Calculated with PBEsol in CP2K 2026.2: densities of states near the Fermi level of 7 crystals that contain sodium. Before these calculations, all structures had been relaxed with PBE. Mean atomic mass is a property of the formula, not a result of these runs.

```
crystal    structure  DOS within 0.2 eV of the Fermi level (states/eV per atom)  mean atomic mass (u)
Na5NiSO2      P4/mmm                                                       0.61                    26
Na2NbCuO4      P-6m2                                                       0.21                    33
NaScNb2O6     P4/mmm                                                       0.53                    35
NaLiNbSe2       P3m1                                                       0.45                    56
KNaNbSe2        P3m1                                                       0.51                    63
RbNaNbSe2       P3m1                                                       0.53                    72
CsNaNbSe2       P3m1                                                       0.55                    81
```

Here the density of states near the Fermi level varies without a clear connection to the mean atomic mass. 0.61 states/eV per atom for Na5NiSO2 is the highest density of states near the Fermi level listed. The lowest is 0.21 states/eV per atom, for Na2NbCuO4. Down the group the density of states near the Fermi level climbs without a break: KNaNbSe2 0.51 states/eV per atom, RbNaNbSe2 0.53 states/eV per atom, CsNaNbSe2 0.55 states/eV per atom.